**Electron affinity, ionisation energy and minimum direct gap for a set of films that contain silicon**

The data set covers 10 films that contain silicon. For each of them it gives the electron affinity, ionisation energy and minimum direct gap, calculated with HSE06 using the unnamed code. For the crystal structures, a prior relaxation with PBEsol was used.

| crystal | crystal structure | film | electron affinity (eV) | ionisation energy (eV) | minimum direct gap (eV) |
|---|---|---|---|---|---|
| SiO2(100) | P4_12_12 | 5.0 Å | 2.24 | 9.8 | 7.6 |
| Sc2TiSiO7(010) | Cm | 13.0 Å | 1.69 | 7.3 | 5.7 |
| SiC(10-10) | wurtzite | 13.3 Å, H-capped | 1.99 | 5.5 | 4.0 |
| TiSiN2O(010) | Cc | 8.7 Å | 2.90 | 5.8 | 3.0 |
| Si2Ge(11-20) | P3m1 | 5.8 Å, H-capped | 3.03 | 5.2 | 2.2 |
| HfSiC2(11-20) | – | 10 Å, Hf at the surface | 2.54 | 4.0 | 1.7 |
| Hg5Si2Ge3S5(11-20) | – | 9 Å, Si at the surface | 4.55 | 5.4 | 1.3 |
| CdCu2SiTe4(100) | I-42m | 12.2 Å | 4.70 | 5.7 | 1.2 |
| Mg2SiSnN4(100) | I-4 | 11.8 Å | 5.13 | 5.7 | 0.6 |
| Ti2Ni2SiGe(110) | – | 8 Å, Si at the surface | 3.71 | 4.1 | 0.4 |

- Across the table, a smaller minimum direct gap is mostly found in crystals whose electron affinity is larger.
- Not every pair follows this. CdCu2SiTe4(100) has a larger electron affinity than Ti2Ni2SiGe(110), 4.70 eV against 3.71 eV, yet its minimum direct gap is larger: 1.2 eV against 0.4 eV.
- Of the entries, 3 contain oxygen. Their mean minimum direct gap is 5.4 eV, while the remaining crystals average 1.6 eV.
- At the top end of the minimum direct gap range stands SiO2(100) with 7.6 eV. The bottom end is Ti2Ni2SiGe(110) with 0.4 eV.